## Density and volume per atom of crystals that contain nickel

Using Quantum ESPRESSO 7.5 with PBEsol, I obtained density and volume per atom for 17 crystals that contain nickel. These are listed in the table. I derived the mean atomic mass from each formula. It is not a calculated result.

```
crystal        structure  mean atomic mass (u)  density (g/cm³)  volume per atom (Å³)
CoNiO2              R-3m                    37            6.679                  9.30
MnFeNi6           P4/mmm                    58            8.967                 10.72
Ni3B                Pnma                    47            8.536                  9.09
FeNi3               R-3m                    58            9.114                 10.56
NiIrSi      half-Heusler                    93           11.205                 13.78
NiCuAgSn           F-43m                    87            9.792                 14.79
Co2Ni3Si10        I4/mmm                    38            5.016                 12.69
Ni3Cu3Sb2          P-4m2                    76            9.608                 13.18
NbNiPt              Imm2                   116           13.554                 14.16
Mn2NiAgSb2           R3m                    87            7.664                 18.78
InNi2Sb          Heusler                    88            9.401                 15.63
CoNiSi2           Pmc2_1                    43            6.232                 11.58
Ni2PdSn          Heusler                    86           10.477                 13.57
InNi3AuBi           P3m1                   116           12.573                 15.34
InNi2Au            F-43m                   107           12.311                 14.47
FeNiO2            P4/mmm                    37            6.581                  9.24
Fe2CoNi            I-4m2                    57            8.776                 10.85
```

The largest volume per atom in the table belongs to Mn2NiAgSb2 (18.78 Å³), the smallest to Ni3B (9.09 Å³). On the whole, a higher mean atomic mass goes with a larger volume per atom in this table. An exception is NbNiPt: its mean atomic mass (116 u) is higher than that of Mn2NiAgSb2 (87 u), yet its volume per atom (14.16 Å³) is smaller than that of Mn2NiAgSb2 (18.78 Å³). A pair with similar mean atomic mass but distinct volume per atom is Mn2NiAgSb2 (87 u, 18.78 Å³) and Ni2PdSn (86 u, 13.57 Å³). Some of these crystals exist only on paper, and calculations like these do not show whether they can all be made.